# Calculated elastic constant C13, elastic constant C33, lattice parameter a and shear modulus for crystals of the CdI2 type

For 10 crystals of the CdI2 type, the elastic constant C13, elastic constant C33, lattice parameter a and shear modulus were computed at the PET-OMat-S+D3(BJ) level with UPET. The values are given in the table.

| crystal | C13 (GPa) | C33 (GPa) | a (Å) | shear modulus (GPa) |
|---|---|---|---|---|
| MgI2 | 5.26 | 24.9 | 4.1225 | 11.41 |
| MgBr2 | 9.84 | 33.9 | 3.8206 | 12.44 |
| VCl2 | 9.44 | 13.9 | 3.6048 | 13.02 |
| VI2 | 10.24 | 26.5 | 4.0488 | 14.95 |
| VBr2 | 10.55 | 32.6 | 3.7824 | 17.60 |
| SnS2 | 14.89 | 31.0 | 3.6699 | 22.89 |
| ZrS2 | 11.42 | 52.9 | 3.6405 | 27.53 |
| SiSe2 | 22.34 | 62.4 | 3.4828 | 27.61 |
| ZrSe2 | 14.33 | 61.2 | 3.7424 | 29.19 |
| SiO2 | 2.79 | 87.4 | 2.6913 | 64.87 |

The calculations placed MgI2 at the top of the range in lattice parameter a, with 4.1225 Å, and SiO2 at the bottom, with 2.6913 Å. Crystals with a higher shear modulus mostly showed a smaller lattice parameter a. One deviation concerned ZrSe2 and VCl2. Although ZrSe2 had the higher shear modulus, with 29.19 GPa against 13.02 GPa, its lattice parameter a (3.7424 Å) was larger than that of VCl2 (3.6048 Å).